Minimum direct gap and electron affinity of single layers: calculated values

Using GPAW with local orbitals with PBEsol, I calculated the minimum direct gap and electron affinity of 7 single layers, and these are the values.

```
crystal,minimum direct gap (eV),electron affinity (eV)
GeS,1.45,3.42
ZnSiCl6,3.84,3.44
Al6Se5S,2.01,3.76
In2Se3,1.37,4.02
SnBiSbTe4,0.86,4.11
As2Se3,0.89,4.22
NbAgCl6,1.30,5.21
```

As a tendency, the crystals whose minimum direct gap is larger have a smaller electron affinity. NbAgCl6 and SnBiSbTe4 go against this. NbAgCl6 has the larger minimum direct gap of the two (1.30 eV against 0.86 eV), but its electron affinity of 5.21 eV is larger than the 4.11 eV of SnBiSbTe4. The largest electron affinity I found is that of NbAgCl6 (5.21 eV). The smallest electron affinity is that of GeS (3.42 eV).